**Crystals of space group P-6m2: calculated net spin moment per atom and volume per atom**

For 8 crystals of space group P-6m2, the net spin moment per atom and volume per atom were calculated with r2SCAN, using the unnamed code. The results are given in the table below.

| crystal | net moment per atom (μB) | volume per atom (Å³) |
|---|---|---|
| Eu3BiP | 4.199 | 39.81 |
| EuAlGe | 2.401 | 23.48 |
| Fe7Sn4 | 1.571 | 15.73 |
| In3Co4Au | 1.003 | 17.19 |
| Co3Cu5 | 0.702 | 12.44 |
| Cs2V2I3Br3 | 0.600 | 37.38 |
| MgNiO2 | 0.500 | 10.79 |
| TiTaCN | 0.187 | 10.73 |

On the whole, a larger net spin moment per atom goes together with a larger volume per atom in this table. The tendency does not hold for every pair. For Fe7Sn4, the net spin moment per atom is larger than for Cs2V2I3Br3 (1.571 μB and 0.600 μB), but the volume per atom is smaller (15.73 Å³ and 37.38 Å³). The net spin moment per atom is largest for Eu3BiP, at 4.199 μB, and smallest for TiTaCN, at 0.187 μB.